# Outward shift of the neighbours, maximum shift of a host atom and defect formation energy for a set of aluminium vacancies

Using PBEsol in VASP, we obtain the outward shift of the neighbours, maximum shift of a host atom and defect formation energy of 13 aluminium vacancies. The table below lists the results.

| crystal | crystal structure | defect | mean outward shift of neighbours (Å) | max. shift of a host atom (Å) | defect formation energy (eV) |
|---|---|---|---|---|---|
| AlB3Sb2P2 | Cmm2 | Al vacancy, cell of 31 atoms | -0.266 | 0.38 | 0.29 |
| LaYAl2O6 | Imm2 | Al vacancy, cell of 39 atoms | 0.118 | 0.21 | 12.32 |
| SrAl4O7 | C2/c | Al vacancy (site 2 of 2), cell of 23 atoms | 0.196 | 0.49 | 13.11 |
| Al3Pt2 | P-3m1 | Al vacancy (11-fold site), cell of 29 atoms | -0.044 | 0.17 | 1.22 |
| Ta3Al5 | P4/mmm | Al vacancy (next to 8 Al and 4 Ta), cell of 31 atoms | -0.028 | 0.06 | 1.19 |
| AlTc2 | I4/mmm | Al vacancy, cell of 26 atoms | -0.012 | 0.06 | 3.42 |
| MnAl2O4 | spinel | Al vacancy, cell of 27 atoms | 0.242 | 0.34 | 6.87 |
| Ti3Al8Mo | Imm2 | Al vacancy (site 1 of 8), cell of 23 atoms | -0.051 | 0.10 | 1.97 |
| Ba2TaAlO6 | Fm-3m | Al vacancy, cell of 39 atoms | 0.095 | 0.09 | 12.15 |
| Al2RhIr | P4/mmm | Al vacancy, cell of 31 atoms | 0.011 | 0.07 | 2.36 |
| Al6As5P | Cm | Al vacancy (site 3 of 4), cell of 35 atoms | -0.152 | 0.30 | 4.34 |
| Ta2AlC | P6_3/mmc | Al vacancy, cell of 31 atoms | -0.014 | 0.07 | 3.33 |
| TiNbAl6 | C2/m | Al vacancy (next to 8 Al, 1 Nb and 3 Ti), cell of 23 atoms | -0.038 | 0.13 | 2.80 |

- The Al vacancy in MnAl2O4 has the largest outward shift of the neighbours in the table, 0.242 Å, and the Al vacancy in AlB3Sb2P2 has the smallest, -0.266 Å.
- In most cases, a crystal with a larger outward shift of the neighbours also has a higher defect formation energy.
- Compared with the Al vacancy in Al6As5P, the Al vacancy in Ta3Al5 has a larger outward shift of the neighbours, -0.028 Å against -0.152 Å, but a defect formation energy that is lower, 1.19 eV against 4.34 eV.
- The same happens for the Al vacancy in MnAl2O4 and the Al vacancy in LaYAl2O6. Here the Al vacancy in MnAl2O4 has the larger outward shift of the neighbours of the two, 0.242 Å against 0.118 Å for the Al vacancy in LaYAl2O6, and yet its defect formation energy is lower, at 6.87 eV compared with 12.32 eV.

Defect energies refer to neutral defects, with atoms exchanged with the pure elements.